# Table of surface energy and mean nearest-neighbour distance for films that contain oxygen

For 14 films that contain oxygen, the surface energy and mean nearest-neighbour distance were calculated with rigid-ion Morse, using LAMMPS, and are summarised in the table.

| crystal | crystal structure | film | surface energy (J/m²) | mean nearest-neighbour distance (Å) |
|---|---|---|---|---|
| ZrSiO4(110) | I4_1/amd | 9.4 Å | 2.271 | 1.6918 |
| TiGeO4(100) | Imm2 | 7.4 Å | 0.768 | 1.7354 |
| SnSiO4(100) | P-42_1m | 11.3 Å | 1.462 | 1.7482 |
| SiGeO4(100) | Cmmm | 9.1 Å | 2.066 | 1.7700 |
| Li2GeO3(100) | Cmc2_1 | 14.5 Å | 0.726 | 1.7816 |
| Cu2O(111) | Pn-3m | 7.5 Å | 0.729 | 1.8382 |
| MgZn3O4(010) | Amm2 | 7.8 Å | 2.916 | 1.8938 |
| Li2O(311) | antifluorite | 9.7 Å | 1.450 | 1.9412 |
| Mg4ZnO5(110) | C2/m | 8.5 Å | 2.312 | 1.9946 |
| SnO2(100) | rutile | 11.9 Å | 2.200 | 2.0088 |
| MgO(110) | rock salt | 11.9 Å | 2.017 | 2.0764 |
| Mg2ZnO3(010) | Immm | 4.3 Å | 1.061 | 2.0981 |
| Sr2TiO4(001) | I4/mmm | 6.3 Å | 0.679 | 2.1827 |
| Ca4ZnO5(110) | I4/m | 15.9 Å | 1.254 | 2.2394 |

No clear relation between the mean nearest-neighbour distance and the surface energy is found in this table. A similar mean nearest-neighbour distance does not imply a similar surface energy: SiGeO4(100) and Li2GeO3(100), with 1.7700 Å and 1.7816 Å, have a surface energy of 2.066 J/m² and 0.726 J/m², respectively.